**Calculated density and effective electron mass for crystals of three elements**

All values in this table were calculated with r2SCAN, using GPAW. It covers the density and effective electron mass of 19 crystals of three elements.

```
crystal                    density (g/cm³)  electron mass (mₑ)
Al2SbAs (R3m)                         3.99                 0.1
AlAgTe2 (I-42d)                       5.29                 0.1
CaPbO3 (I4/mcm)                       7.01                 0.2
BaAg2S2 (I4/mmm)                      6.04                 0.2
K4ZnAs2 (R-3m)                        2.45                 0.3
Na2AgI3 (P-3m1)                       4.62                 0.3
PbZrO3 (cubic perovskite)             8.04                 0.3
Rb4HgP2 (R-3m)                        3.56                 0.3
Cu2AgBr3 (Cmcm)                       5.08                 0.3
Li6BiSb (P4/mmm)                      4.22                 0.3
CsNa2P (Heusler)                      3.21                 0.4
ZnPbS2 (P-4m2)                        5.32                 0.4
Sn2SeS3 (Imm2)                        4.66                 0.4
VCoSi (half-Heusler)                  5.83                 0.4
Sc3C2Cl (P-3m1)                       3.59                 0.5
GeSnO4 (I-4)                          3.78                 0.5
NaMgF3 (Cmcm)                         3.15                 0.5
Al3GaOs2 (C2)                        10.55                 0.5
Ge2PN3 (P2_1)                         4.95                 0.6
```

Sorting the entries by density did not bring any order into the effective electron mass. The density ranged from 2.45 g/cm³ for K4ZnAs2 to 10.55 g/cm³ for Al3GaOs2. The 3 crystals that contain lead had a mean density of 6.79 g/cm³, the others one of 4.69 g/cm³.